Here we collect 12 point defects in crystals that contain sulfur together with their distance to the site's neighbours and density of states near the Fermi level. Every value was calculated with PBE+D3(BJ), using VASP.

```
crystal    crystal structure                      defect  mean distance to neighbours (Å)  DOS within 0.4 eV of the Fermi level (states/eV per atom)
Sn2TeS3                 P3m1   I-doped, cell of 24 atoms                           3.1194                                                       0.27
TiSeS                   P3m1  Bi-doped, cell of 36 atoms                           2.9681                                                       0.37
TaWSe2S2                P3m1                    12.5% Sb                           2.9471                                                       0.30
Sc2CuSeS3              P-6m2  Sb-doped, cell of 28 atoms                           2.8874                                                       0.40
ZrW3S8                 P-6m2  Bi-doped, cell of 36 atoms                           2.8854                                                       0.27
PtSnSe3S                P3m1  Sb-doped, cell of 24 atoms                           2.8662                                                       0.23
NbWSe2S2               P-6m2                      25% As                           2.7807                                                       0.41
TiMoTeS3                P3m1                    8.33% Sb                           2.7386                                                       0.66
TaFeS4                 P-6m2                      25% Br                           2.6407                                                       0.34
TaMoSe2S2               P3m1  Sc-doped, cell of 24 atoms                           2.5770                                                       0.27
NbWS4                  P-6m2                    6.25% Cl                           2.5310                                                       0.28
Ta3NbS8                 C2/m                     12.5% P                           2.4727                                                       0.43
```

- We find no clear connection between the distance to the site's neighbours and the density of states near the Fermi level of these crystals.
- Of all the crystals in the table, I-doped Sn2TeS3 has the largest distance to the site's neighbours, 3.1194 Å, and Ta3NbS8 with 12.5% P the smallest, 2.4727 Å.
- If we take the 3 crystals that contain niobium, their distance to the site's neighbours averages 2.5948 Å. For the rest of the table the average is 2.8478 Å.